### Crystals that contain niobium: electronic permittivity, maximum zone-centre phonon frequency without LO shift, minimum optical phonon frequency and density

Listed below are 6 crystals that contain niobium together with their electronic permittivity, maximum zone-centre phonon frequency without LO shift, minimum optical phonon frequency and density, each obtained from a PBE calculation in the unnamed plane-wave code.

| crystal | electronic relative permittivity | max. phonon at Γ, no LO shift (cm⁻¹) | min. optical phonon at Γ (cm⁻¹) | density (g/cm³) |
|---|---|---|---|---|
| NbCu3S4 (P-43m) | 6.354 | 420.20 | 85.20 | 4.020 |
| KNbO3 (P4mm) | 5.337 | 644.40 | −117.47 | 4.440 |
| NbAg3Se4 (P-43m) | 5.632 | 273.01 | 41.04 | 4.977 |
| Ba3CaNb2O9 (P-3m1) | 4.740 | 788.11 | 25.41 | 5.751 |
| Ba2YNbO6 (Fm-3m) | 4.798 | 775.18 | −89.52 | 5.959 |
| Ba3MgNb2O9 (P-3m1) | 4.833 | 754.41 | 90.03 | 6.060 |

Of the crystals listed, Ba3CaNb2O9 has the highest maximum zone-centre phonon frequency without LO shift, at 788.11 cm⁻¹, and NbAg3Se4 the lowest maximum zone-centre phonon frequency without LO shift, at 273.01 cm⁻¹. The maximum zone-centre phonon frequency without LO shift and the electronic permittivity broadly move in opposite directions: entries whose maximum zone-centre phonon frequency without LO shift is higher mostly have an electronic permittivity that is lower. NbCu3S4 and NbAg3Se4 illustrate an exception: the maximum zone-centre phonon frequency without LO shift of NbCu3S4 (420.20 cm⁻¹) is higher than that of NbAg3Se4 (273.01 cm⁻¹), but the electronic permittivity of NbCu3S4 (6.354) is higher than that of NbAg3Se4 (5.632). Among the crystals that contain barium, 3 in all, the mean maximum zone-centre phonon frequency without LO shift comes to 772.57 cm⁻¹, whereas the other entries give a mean of 445.87 cm⁻¹. Where the table shows a negative frequency, the mode is in fact imaginary. This means the structure in question is not stable in its present form.